Crystals of space group I4/mcm: basal-plane Drude plasma energy and mean nearest-neighbour distance

This brief covers 9 crystals of space group I4/mcm. The basal-plane Drude plasma energy and mean nearest-neighbour distance in the table come from my PBEsol calculations in VASP 6.6.1.

```
crystal  basal-plane Drude plasma energy (eV)  mean nearest-neighbour distance (Å)
Na2Li                                   5.439                                3.256
TaSb2                                   3.983                                2.886
TiSb2                                   1.527                                2.868
VSb2                                    3.032                                2.797
CoSn2                                   4.888                                2.702
Zr2Ni                                   3.571                                2.676
Sc2Co                                   3.344                                2.675
Ta2Ni                                   3.725                                2.542
Ta2Be                                   3.889                                2.509
```

The mean nearest-neighbour distance is largest for Na2Li and smallest for Ta2Be, at 3.256 Å and 2.509 Å respectively. In this table, the mean nearest-neighbour distance and the basal-plane Drude plasma energy show no clear relation. TaSb2 and TiSb2 have nearly the same mean nearest-neighbour distance (2.886 Å and 2.868 Å), but clearly different basal-plane Drude plasma energies: 3.983 eV and 1.527 eV.